Volume per atom, formation energy and density of crystals of 5 elements

The table below lists the volume per atom, formation energy and density of 6 crystals of 5 elements, calculated with PBEsol in VASP 6.6.1.

```
crystal,structure,volume per atom (Å³),formation energy (eV/atom),density (g/cm³)
CaTiPbBiO6,F-43m,13.73,-1.9853,7.26
SrZrSnPbO6,F-43m,13.80,-2.4436,7.23
SrMgHfTiO6,Pmm2,12.98,-3.1410,5.56
Ag2HgSnTe2S2,Fmm2,28.16,-0.1409,6.30
Cd2Pb4TeSe4S,Amm2,27.11,-0.4353,7.81
Li3AlGa2SO5,P1,9.80,-2.0139,4.23
```

On the whole, the formation energy tended to be higher where the volume per atom was larger. SrZrSnPbO6 and CaTiPbBiO6 went against the tendency. The volume per atom was larger for SrZrSnPbO6 (13.80 Å³) than for CaTiPbBiO6 (13.73 Å³), while the formation energy of SrZrSnPbO6 (-2.4436 eV/atom) was lower than that of CaTiPbBiO6 (-1.9853 eV/atom).